Below are minimum direct gaps for 15 crystals that contain selenium, as obtained from calculations with HSE06@PBE in GPAW. Relaxation of the structures had been done separately with PBEsol. Mean atomic masses are derived from the formulas, not from the calculations.

```
crystal           mean atomic mass (u)  minimum direct gap (eV)
Cd4TeSe3 (P-43m)                   102                    1.282
Mg2SeS (P6_3mc)                     40                    3.747
SnSeS (P1)                          77                    2.218
RbAu3Se2 (P-3m1)                   139                    2.237
ZnCd3Se4 (P3m1)                     90                    1.504
ZnBe2Cd3Se6 (P1)                    75                    2.266
Li4TeSeO8 (Amm2)                    26                    4.441
ZnCd3Se4 (Cm)                       90                    1.563
YTaSe4 (P2/c)                       98                    1.614
Mg3CdHgSe4S (Pm)                    73                    1.550
Cd6SeS5 (Cm)                        76                    1.905
CaAl2Se4 (I-4)                      59                    3.901
SnPbTeSe (R3m)                     133                    0.164
Mg3Se2S (P3m1)                      44                    3.612
Ge2PbTe2Se (P1)                    114                    0.912
```

The minimum direct gap ranges from 0.164 eV for SnPbTeSe to 4.441 eV for Li4TeSeO8. Where the mean atomic mass is higher, the minimum direct gap is usually smaller. Compared with ZnCd3Se4 (P3m1), RbAu3Se2 has a higher mean atomic mass (139 u against 90 u) but a larger minimum direct gap (2.237 eV against 1.504 eV), contrary to the tendency.